# Sheets that contain molybdenum, work function, density of states near the Fermi level and energy above the bulk

For 7 sheets that contain molybdenum I calculated the work function, density of states near the Fermi level and energy above the bulk with r2SCAN+D3(BJ), running the calculations in VASP. The table lists the results.

| crystal | form | work function (eV) | DOS within 0.2 eV of the Fermi level (states/eV per atom) | energy above the bulk (J/m²) |
|---|---|---|---|---|
| NbMoS4 | single layer | 6.165 | 0.45 | 0.5 |
| TaMoS4 | single layer | 6.088 | 0.40 | 0.5 |
| VWMoS6 | 2 layers | 5.931 | 0.37 | 0.5 |
| NbMoSe4 | single layer | 5.652 | 0.54 | 0.5 |
| TaMo4Se10 | single layer | 5.596 | 0.40 | 0.5 |
| TaMo3Se8 | 2 layers | 5.519 | 0.35 | 0.5 |
| WMoTe4 | single layer | 4.621 | 0.13 | 0.4 |

I see a tendency for crystals with a larger work function to have a higher density of states near the Fermi level too, with some exceptions. Compare TaMoS4 with NbMoSe4. With 6.088 eV against 5.652 eV, TaMoS4 has a larger work function, yet its density of states near the Fermi level of 0.40 states/eV per atom is lower than the 0.54 states/eV per atom of NbMoSe4. Of the crystals in the table, 3 contain sulfur. Their mean work function is 6.061 eV, while the others average 5.347 eV.